Results for films that contain tin: surface energy and mean nearest-neighbour distance

We calculated the surface energy and mean nearest-neighbour distance of 11 films that contain tin. The calculations used MACE-MPA-0 and were run in MACE 0.3.16.

```
crystal,crystal structure,film,surface energy (J/m²),mean nearest-neighbour distance (Å)
AuSn4(001),Ccce,6.5 Å,0.4,2.7745
IrSn2(111),fluorite,3.7 Å,0.8,2.7674
CuAuSn2(001),Pnnm,8.7 Å,0.6,2.6959
CuPtSn2(010),Pnnm,3.6 Å,0.7,2.6472
SnP(11-20),P-3m1,6.2 Å,0.4,2.3991
MgSnO2(010),P2_1/m,7.0 Å,0.6,2.0357
HfSnO4(100),Cmmm,6.7 Å,0.8,2.0264
MgSnO3(0001),R-3,9.5 Å,1.0,2.0100
ZnSnO3(100),C2/m,12.6 Å,0.7,1.9854
Si3GeSn2C4(11-20),R3m,3.4 Å,0.9,1.9317
SnSiO4(010),Cmmm,9.7 Å,1.2,1.8658
```

The largest mean nearest-neighbour distance belongs to AuSn4(001), at 2.7745 Å. The smallest belongs to SnSiO4(010), at 1.8658 Å. Crystals with a higher surface energy mostly have a smaller mean nearest-neighbour distance. IrSn2(111) and MgSnO2(010) break the tendency. With 0.8 J/m², IrSn2(111) has a higher surface energy than MgSnO2(010), which has 0.6 J/m². Yet the mean nearest-neighbour distance of IrSn2(111), 2.7674 Å, is larger than that of MgSnO2(010), 2.0357 Å.